**Band gaps in a set of crystals of space group P4mm that contain oxygen**

Listed below are 10 crystals of space group P4mm that contain oxygen together with their band gaps, as obtained from calculations with PBE in GPAW. Structural relaxation had been performed separately, with PBEsol, before the values reported here were computed. The mean atomic mass in the table is not a calculated result but follows directly from the chemical formula.

| crystal | band gap (eV) | mean atomic mass (u) |
|---|---|---|
| CoBiO3 | 0.00 | 63.2 |
| HfPbO3 | 2.23 | 86.7 |
| LiSnO3 | 0.00 | 34.7 |
| SrCaTiSnO6 | 1.81 | 39.0 |
| HfSnPb2O6 | 2.42 | 80.8 |
| Ba2ZrTiO6 | 2.43 | 51.0 |
| ZrHfPb2O6 | 2.20 | 78.0 |
| SrMgTi2O6 | 2.26 | 30.4 |
| Li4ZrTiSi2O10 | 3.32 | 21.3 |
| VCdO3 | 0.00 | 42.3 |

Taken as a group, the 3 crystals that contain zirconium have a mean band gap of 2.65 eV, against 1.25 eV for the rest of the table. Within this set, the band gap shows no evident dependence on the mean atomic mass. Calculations of this kind do not show whether all of these crystals can be made. Some of them exist only on paper.